### Computed elastic constant C13 and lattice parameter a of crystals of space group P6_3/mmc that contain platinum

Let's start with the table. It holds the elastic constant C13 and lattice parameter a of 7 crystals of space group P6_3/mmc that contain platinum, all computed with SevenNet-l3i5 in SevenNet 0.13.0.

| crystal | C13 (GPa) | a (Å) |
|---|---|---|
| NiPtGe | 148 | 4.092 |
| NiPtSi | 197 | 3.919 |
| CoPtSi | 222 | 3.990 |
| PdPtSi | 152 | 4.184 |
| YGaPt2 | 89 | 4.407 |
| MnPtGe | 79 | 4.329 |
| Ta2Al3Pt | 148 | 5.232 |

If you sort by lattice parameter a, the elastic constant C13 tends to drop as you go along. It is a tendency, not a strict rule. Ta2Al3Pt and MnPtGe go against the trend. Ta2Al3Pt has the larger lattice parameter a of the two (5.232 Å versus 4.329 Å), but its elastic constant C13 of 148 GPa is higher than the 79 GPa we get for MnPtGe. If we split the table, the 3 crystals that contain silicon average 190 GPa in elastic constant C13, and the others average 116 GPa.